For 12 crystals that contain lead, we calculated the density of states near the Fermi level and maximum zone-centre phonon frequency without LO shift with PBEsol, using VASP. The results are given below.

```json
[
  {"crystal": "Si4PbC5", "structure": "P3m1", "DOS within 0.2 eV of the Fermi level (states/eV per atom)": 0.045, "max. phonon at Γ, no LO shift (cm⁻¹)": 909.5},
  {"crystal": "SiGePbC", "structure": "P3m1", "DOS within 0.2 eV of the Fermi level (states/eV per atom)": 0.133, "max. phonon at Γ, no LO shift (cm⁻¹)": 689.8},
  {"crystal": "SrPbO3", "structure": "cubic perovskite", "DOS within 0.2 eV of the Fermi level (states/eV per atom)": 0.244, "max. phonon at Γ, no LO shift (cm⁻¹)": 623.0},
  {"crystal": "TaPbO3", "structure": "cubic perovskite", "DOS within 0.2 eV of the Fermi level (states/eV per atom)": 0.428, "max. phonon at Γ, no LO shift (cm⁻¹)": 553.8},
  {"crystal": "VPbNO2", "structure": "P4/mmm", "DOS within 0.2 eV of the Fermi level (states/eV per atom)": 0.306, "max. phonon at Γ, no LO shift (cm⁻¹)": 534.5},
  {"crystal": "Sr2PbO3", "structure": "Immm", "DOS within 0.2 eV of the Fermi level (states/eV per atom)": 0.139, "max. phonon at Γ, no LO shift (cm⁻¹)": 487.6},
  {"crystal": "SiPb3", "structure": "P-4m2", "DOS within 0.2 eV of the Fermi level (states/eV per atom)": 0.270, "max. phonon at Γ, no LO shift (cm⁻¹)": 265.0},
  {"crystal": "Ge2SnPb", "structure": "P-4m2", "DOS within 0.2 eV of the Fermi level (states/eV per atom)": 0.113, "max. phonon at Γ, no LO shift (cm⁻¹)": 211.4},
  {"crystal": "SrMg2Pb", "structure": "P4/mmm", "DOS within 0.2 eV of the Fermi level (states/eV per atom)": 0.511, "max. phonon at Γ, no LO shift (cm⁻¹)": 193.6},
  {"crystal": "Ni2RuPb", "structure": "Heusler", "DOS within 0.2 eV of the Fermi level (states/eV per atom)": 1.382, "max. phonon at Γ, no LO shift (cm⁻¹)": 177.9},
  {"crystal": "YbPd2Pb2", "structure": "I4/mmm", "DOS within 0.2 eV of the Fermi level (states/eV per atom)": 0.440, "max. phonon at Γ, no LO shift (cm⁻¹)": 169.6},
  {"crystal": "MgPb", "structure": "Pmma", "DOS within 0.2 eV of the Fermi level (states/eV per atom)": 0.416, "max. phonon at Γ, no LO shift (cm⁻¹)": 167.8}
]
```

The density of states near the Fermi level mostly decreases as the maximum zone-centre phonon frequency without LO shift increases. Compared with Ge2SnPb, TaPbO3 has a higher maximum zone-centre phonon frequency without LO shift (553.8 cm⁻¹ against 211.4 cm⁻¹) but a higher density of states near the Fermi level (0.428 states/eV per atom against 0.113 states/eV per atom), contrary to the trend. The comparison of SrMg2Pb with MgPb gives another counterexample. Of the two, SrMg2Pb has the higher maximum zone-centre phonon frequency without LO shift, 193.6 cm⁻¹ against 167.8 cm⁻¹. Its density of states near the Fermi level, however, is higher than that of MgPb, 0.511 states/eV per atom against 0.416 states/eV per atom.